# Calculated minimum optical phonon frequency, mean nearest-neighbour distance and maximum zone-centre phonon frequency without LO shift of crystals that contain aluminium

For 10 crystals that contain aluminium, the minimum optical phonon frequency, mean nearest-neighbour distance and maximum zone-centre phonon frequency without LO shift were calculated with LDA, using CP2K, and the results are collected in the following table.

```
crystal     structure  min. optical phonon at Γ (cm⁻¹)  mean nearest-neighbour distance (Å)  max. phonon at Γ, no LO shift (cm⁻¹)
TiAl3N4         P-43m                            228.9                               1.8967                                717.74
Sc3AlN4          Pmmm                            130.3                               2.1378                                699.37
Al2InN3          Immm                             42.0                               2.0300                                686.11
GaAl3As4        P-4m2                             69.5                               2.4363                                394.59
Al3CoCu          P3m1                            186.9                               2.3861                                387.96
Al4SbAs3          R3m                             49.2                               2.4597                                383.17
Al4SbAs3           Cm                             61.7                               2.4586                                368.05
Al3S2             R32                             98.6                               2.3490                                347.20
Al2InSb3        I-4m2                             47.2                               2.6712                                331.70
AlGaIn2Sb4      P-4m2                             38.6                               2.6845                                320.08
```

At one end of the range lies AlGaIn2Sb4, whose mean nearest-neighbour distance of 2.6845 Å is the largest in the table. At the other end lies TiAl3N4, with 1.8967 Å. Crystals with a higher maximum zone-centre phonon frequency without LO shift are generally found to have a smaller mean nearest-neighbour distance, although the trend is not followed in every case. If GaAl3As4 is compared with Al3S2, the tendency is seen to be reversed. The maximum zone-centre phonon frequency without LO shift of GaAl3As4 (394.59 cm⁻¹) is higher than that of Al3S2 (347.20 cm⁻¹), whereas its mean nearest-neighbour distance (2.4363 Å) is larger than that of Al3S2 (2.3490 Å).